### Point defects in crystals that contain tin: calculated maximum shift of a host atom and defect formation energy

The values in the table were obtained from MACE-MPA-0 calculations in MACE and cover the maximum shift of a host atom and defect formation energy of 15 point defects in crystals that contain tin.

```
crystal     crystal structure                                                                     defect  max. shift of a host atom (Å)  defect formation energy (eV)
Sn3PbTe4                 Cmmm                          Te-on-Sn antisite (site 2 of 2), cell of 32 atoms                            0.1                           1.1
Si3SnO8                  Cmmm                                           O interstitial, cell of 25 atoms                            0.7                           3.0
Ni4CuAuSn2               R-3m                                        Cu-on-Au antisite, cell of 32 atoms                            0.1                          −0.1
SiSn3O8                  Cmmm                                           O interstitial, cell of 25 atoms                            0.9                           2.2
Si3Sn                   P-4m2                         Sn-on-Si antisite (next to 4 Si), cell of 32 atoms                            0.2                          −0.3
Si3Ge2Sn                 P3m1  Sn interstitial, +1% biaxial strain in the (0001) plane, cell of 25 atoms                            2.6                           2.6
Si2Ge3Sn3                P3m1                Sn-on-Si antisite (next to 1 Ge and 3 Sn), cell of 32 atoms                            0.2                           0.1
Si4Sn                      Cm                                          Sn interstitial, cell of 31 atoms                            2.6                           2.3
Zr2HfSnS8                C2/m                  S vacancy (next to 1 Hf, 1 Sn and 1 Zr), cell of 23 atoms                            0.4                           1.2
Si5Sn3                   Amm2                                 Si vacancy (site 1 of 4), cell of 31 atoms                            0.5                           1.2
ScSn3                P6_3/mmc                                           C interstitial, cell of 25 atoms                            0.2                           1.6
SiGe6Sn                  P3m1                                          Ge interstitial, cell of 33 atoms                            1.6                           2.2
Si2GeSn                  P3m1                                        Si-on-Ge antisite, cell of 36 atoms                            0.0                           0.0
Cd2Sn3O8                 C2/m                                        Sn-on-Cd antisite, cell of 26 atoms                            0.1                           0.2
Ge3Sn                  P6_3mc                                               Sn vacancy, cell of 31 atoms                            0.4                           1.7
```

Crystals with a higher defect formation energy mostly had a larger maximum shift of a host atom as well. The Te-on-Sn antisite in Sn3PbTe4 did not follow this tendency. Its defect formation energy was higher than that of the Sn-on-Si antisite in Si3Sn (1.1 eV against −0.3 eV), yet its maximum shift of a host atom was smaller, at 0.1 Å against 0.2 Å. Defects carried no charge in these calculations. Their energies were referenced to the pure elements, which served as the source and sink of the exchanged atoms.